Calculated Fermi velocity and density of states near the Fermi level of elemental crystals

We look at the Fermi velocity and density of states near the Fermi level of 14 elemental crystals. The numbers are calculated, not measured. The method is PW91, and the program is Elk 10.4.9. Structure relaxation was done separately, with PBEsol.

| crystal | structure | mean Fermi velocity (×10⁵ m/s) | DOS within 0.2 eV of the Fermi level (states/eV per atom) |
|---|---|---|---|
| Rh | fcc | 6.2 | 1.267 |
| Ir | fcc | 8.0 | 0.900 |
| Ti | P6/mmm | 2.3 | 0.964 |
| Co | hcp | 3.8 | 0.833 |
| Mn | fcc | 4.1 | 1.450 |
| Ni | fcc | 2.9 | 1.616 |
| In | bcc | 15.2 | 0.458 |
| Nb | bcc | 5.7 | 1.478 |
| Co | fcc | 3.7 | 1.146 |
| Pd | fcc | 2.9 | 2.099 |
| Pd | hcp | 2.5 | 2.284 |
| Ti | fcc | 3.6 | 1.657 |
| In | fcc | 14.3 | 0.459 |
| Au | fcc | 13.5 | 0.281 |

Crystals with a higher density of states near the Fermi level mostly have a lower Fermi velocity. This is a tendency, not a strict rule. One exception is Nb against Ti (P6/mmm). Nb has the higher density of states near the Fermi level (1.478 states/eV per atom against 0.964 states/eV per atom). Yet its Fermi velocity is higher: 5.7 ×10⁵ m/s against 2.3 ×10⁵ m/s. The highest density of states near the Fermi level in the table is that of Pd (hcp). The lowest is that of Au.